Band gaps for a set of crystals that contain caesium: calculated values

For 8 crystals that contain caesium, the band gaps were calculated with HSE06@PBE using GPAW. The results are collected in the following table. All calculations were performed on structures that had been relaxed beforehand with LDA. The column for mean atomic mass is computed from the formula of each crystal and is independent of the method used.

| crystal | band gap (eV) | mean atomic mass (u) |
|---|---|---|
| CsPbCl3 (Pnma) | 4.1 | 89.29 |
| CsCl (CsCl type) | 6.5 | 84.18 |
| Cs2LiLuCl6 (R-3m) | 6.8 | 66.04 |
| Cs2ZrF6 (P-3m1) | 9.8 | 52.34 |
| CsSbF6 (R-3) | 7.7 | 46.08 |
| Cs2GeCl6 (Fm-3m) | 3.3 | 61.24 |
| Cs2SnCl6 (Fm-3m) | 3.9 | 66.36 |
| CsPb2I5 (I4/mcm) | 2.6 | 147.73 |

The largest band gap in the table belongs to Cs2ZrF6 (9.8 eV), the smallest to CsPb2I5 (2.6 eV). There is a general tendency for the mean atomic mass to be lower in crystals with a larger band gap. Not every pair follows the trend, however. CsCl has a larger band gap than Cs2GeCl6, with 6.5 eV compared with 3.3 eV, but its mean atomic mass of 84.18 u is higher than the 61.24 u of Cs2GeCl6.